Computed elastic constant C13 and bulk modulus of crystals of three elements

Here are 11 crystals of three elements with their elastic constant C13 and bulk modulus, calculated with PET-OMat-S using UPET 0.3.1. The average atomic mass column needs no calculation beyond the formula itself.

```
crystal    structure  C13 (GPa)  mean atomic mass (u)  bulk modulus (GPa)
InPdSn2        P-3m1         39                114.66                53.5
Lu3InN4       P4/mmm         90                 86.97               162.8
Al3CoCu2      P4/mmm        114                 44.50               133.4
MgNbPt2       P4/mmm        119                126.84               157.9
V3MoC2         P-3m1        133                 45.47               216.4
VCr5Co4       P4/mmm        136                 54.67               167.7
Fe2CoPd       I4/mmm        143                 69.26               142.0
Fe4Co3Pd      P4/mmm        164                 63.32               169.8
TaCo2Ru       P4/mmm        169                 99.97               235.4
Ta3Nb4Ru7       P4mm        183                115.85               219.7
FeCoPt          I4mm        185                103.29               181.8
```

Looking at elastic constant C13, FeCoPt comes out highest at 185 GPa and InPdSn2 lowest at 39 GPa. Where the bulk modulus is higher, the elastic constant C13 tends to be higher too. Lu3InN4 doesn't follow this. Its bulk modulus is higher than that of Fe2CoPd (162.8 GPa against 142.0 GPa), yet its elastic constant C13, 90 GPa, is lower than the 143 GPa of Fe2CoPd. Averaged over the 3 crystals that contain iron, the elastic constant C13 comes to 164 GPa. For the rest it is 123 GPa.